# Table of formation energy, volume per atom and density for crystals that contain cadmium

The table lists the formation energy, volume per atom and density of 12 crystals that contain cadmium, calculated with PBE in SIESTA 5.4.2. Mean atomic mass comes from the formula, not from the calculations.

| crystal | formation energy (eV/atom) | volume per atom (Å³) | mean atomic mass (u) | density (g/cm³) |
|---|---|---|---|---|
| Cd3SbN (Pmmm) | 0.264 | 22.165 | 94.60 | 7.087 |
| Zn11Cd (Pmm2) | 0.027 | 14.948 | 69.30 | 7.699 |
| CdRh2Pb3 (Fmm2) | -0.070 | 22.180 | 156.64 | 11.727 |
| HfCd (P4/nmm) | -0.093 | 21.790 | 145.45 | 11.084 |
| CdRh2Ge2Pb (Cm) | -0.147 | 18.857 | 111.78 | 9.844 |
| CdPdPtSb (P3m1) | -0.288 | 20.853 | 133.92 | 10.664 |
| Cd2Hg3Te4Se (Imm2) | -0.301 | 34.420 | 141.60 | 6.831 |
| Mg2Cd2Te3Se (Fmm2) | -0.703 | 33.814 | 91.90 | 4.513 |
| MgCdSe2 (R-3m) | -0.894 | 22.527 | 73.66 | 5.430 |
| Cs2CdPbBr3Cl3 (Cmmm) | -1.593 | 36.692 | 93.15 | 4.216 |
| MgZn2CdO4 (P-42m) | -1.619 | 13.507 | 41.43 | 5.094 |
| MgZn3CdO5 (Cm) | -1.630 | 13.172 | 41.28 | 5.205 |

As a rule, a higher density goes with a higher formation energy in this table. Compare HfCd and Cd3SbN: the density is 11.084 g/cm³ against 7.087 g/cm³, the formation energy -0.093 eV/atom against 0.264 eV/atom, so HfCd combines a higher density with a formation energy that is lower. The 4 crystals that contain magnesium have a mean density of 5.061 g/cm³, the others one of 8.644 g/cm³.